Calculated volume per atom, Fermi velocity and density of states near the Fermi level of crystals that contain tantalum

The table below gives the volume per atom, Fermi velocity and density of states near the Fermi level of 6 crystals that contain tantalum, which I calculated with BLYP in VASP 6.6.1.

| crystal | structure | volume per atom (Å³) | mean Fermi velocity (×10⁵ m/s) | DOS within 0.2 eV of the Fermi level (states/eV per atom) |
|---|---|---|---|---|
| TaAl3 | I4/mmm | 16.5 | 3.3 | 0.2 |
| Ta2Ru | I4/mmm | 17.4 | 3.7 | 1.0 |
| TaB | Cmcm | 11.7 | 6.1 | 0.2 |
| TaNbCN | P4/mmm | 11.5 | 7.7 | 0.4 |
| TaB2 | P6/mmm | 9.5 | 8.2 | 0.4 |
| TaC | rock salt | 11.6 | 9.1 | 0.3 |

I find the largest value of Fermi velocity for TaC, 9.1 ×10⁵ m/s, and the smallest for TaAl3, 3.3 ×10⁵ m/s. Crystals with a larger volume per atom mostly have a lower Fermi velocity. Ta2Ru and TaAl3 go against this: Ta2Ru has the larger volume per atom of the two (17.4 Å³ against 16.5 Å³), yet its Fermi velocity is higher (3.7 ×10⁵ m/s against 3.3 ×10⁵ m/s). Because BLYP usually gives slightly larger volumes than measured, the densities here are likely slightly too low.